**A table of Fermi velocity, density of states near the Fermi level, formation energy and density for crystals that contain copper**

Collected here are the Fermi velocity, density of states near the Fermi level, formation energy and density of 12 crystals that contain copper, as obtained from r2SCAN+D3(BJ) calculations in VASP.

```
crystal    structure  mean Fermi velocity (×10⁵ m/s)  DOS within 0.2 eV of the Fermi level (states/eV per atom)  formation energy (eV/atom)  density (g/cm³)
CuTe       rock salt                             9.7                                                      0.472                        0.01             7.98
CuSe       rock salt                             8.5                                                      0.495                       -0.12             7.28
CuS        rock salt                             7.8                                                      0.503                       -0.24             5.66
CuTe       NiAs type                             7.7                                                      0.461                        0.01             7.92
CuSe     zinc blende                             5.5                                                      0.775                       -0.16             5.98
CuSe            Pmmn                             5.3                                                      0.442                       -0.07             6.62
CuS      zinc blende                             5.2                                                      0.781                       -0.31             4.70
CuSe        wurtzite                             5.0                                                      0.715                       -0.14             6.00
CuS         wurtzite                             4.5                                                      0.734                       -0.29             4.70
Cu2TeS          P4mm                             4.4                                                      0.617                       -0.14             6.24
CuS             Pmmn                             4.3                                                      0.568                       -0.03             5.08
CuO2            R-3m                             2.3                                                      0.892                       -0.12             5.47
```

The density increases steadily through CuS (rock salt) 5.66 g/cm³, CuSe (rock salt) 7.28 g/cm³, CuTe (rock salt) 7.98 g/cm³, where a single element descends its group. On the whole, a higher density goes with a lower density of states near the Fermi level in this table.

An exception to the tendency is found in CuSe (zinc blende) and CuS (Pmmn), where the density is higher for CuSe (zinc blende) (5.98 g/cm³ versus 5.08 g/cm³) while the density of states near the Fermi level of CuSe (zinc blende) is higher (0.775 states/eV per atom versus 0.568 states/eV per atom). The 3 crystals that contain tellurium have a mean density of 7.38 g/cm³, the others one of 5.72 g/cm³.